## Computed values of formation energy, Fermi velocity and density of states near the Fermi level: crystals of three elements

Calculations with PBE+D3(BJ) in GPAW gave the formation energy, Fermi velocity and density of states near the Fermi level shown here for 9 crystals of three elements. The mean atomic mass follows directly from the formula of each crystal and is not a result of the calculations.

```
crystal	structure	mean atomic mass (u)	formation energy (eV/atom)	mean Fermi velocity (×10⁵ m/s)	DOS within 0.2 eV of the Fermi level (states/eV per atom)
AlInO2	P4/mmm	43.4	-1.468	3.28	0.24
ZrTiBr2	P3m1	74.7	-0.997	1.84	0.60
TaPF	P3m1	77.0	-0.975	3.76	0.64
CoSO	P3m1	35.7	-0.515	1.94	0.97
CuBrCl	Cm	59.6	-0.503	3.08	0.73
TaAsI	P3m1	127.6	-0.210	4.09	0.69
NiPtSe2	R3m	102.9	-0.205	5.78	0.56
TaSbI	P3m1	143.2	-0.024	4.19	0.72
TaBiI	P3m1	172.3	0.054	3.96	0.73
```

ZrTiBr2 has the lowest Fermi velocity in the table, at 1.84 ×10⁵ m/s. The highest Fermi velocity, 5.78 ×10⁵ m/s, is found for NiPtSe2. Where the mean atomic mass is higher, the Fermi velocity is mostly higher as well.

Against the trend, TaBiI, although its mean atomic mass (172.3 u) is higher than that of NiPtSe2 (102.9 u), has a Fermi velocity of 3.96 ×10⁵ m/s, which is lower than the 5.78 ×10⁵ m/s of NiPtSe2. The values TaAsI 4.09 ×10⁵ m/s, TaSbI 4.19 ×10⁵ m/s, TaBiI 3.96 ×10⁵ m/s show that the Fermi velocity does not follow the group order in one direction.